### Calculated values of surface energy and mean nearest-neighbour distance across films with (010) faces

The table below lists the surface energy and mean nearest-neighbour distance of 8 films with (010) faces, calculated with PET-MAD-S 1.6 in UPET.

```
crystal          crystal structure    film  surface energy (J/m²)  mean nearest-neighbour distance (Å)
AgBiS(010)                    Pnma   4.4 Å                   0.31                                2.455
Pt2SiGe(010)                Pmc2_1   6.1 Å                   1.72                                2.356
GeSnSb2Te5(010)                 Cm  12.4 Å                   0.11                                2.849
Ga3SbAsP(010)                   Cm   4.1 Å                   0.53                                2.385
Cs4RbF5(010)                  C2/m   4.3 Å                   0.27                                2.720
SrPb(010)                     Cmcm  12.4 Å                   0.34                                3.323
Al3GaS6(010)                    Cm   5.4 Å                   0.39                                2.226
ScInN2(010)                   Pmmn   6.8 Å                   1.13                                2.248
```

As a rule, though not in every case, the mean nearest-neighbour distance is smaller where the surface energy is higher. Pt2SiGe(010) and Al3GaS6(010) go against this tendency. Pt2SiGe(010) has the higher surface energy (1.72 J/m² against 0.39 J/m²), yet its mean nearest-neighbour distance is larger (2.356 Å against 2.226 Å). The surface energy ranges from 0.11 J/m² for GeSnSb2Te5(010) to 1.72 J/m² for Pt2SiGe(010).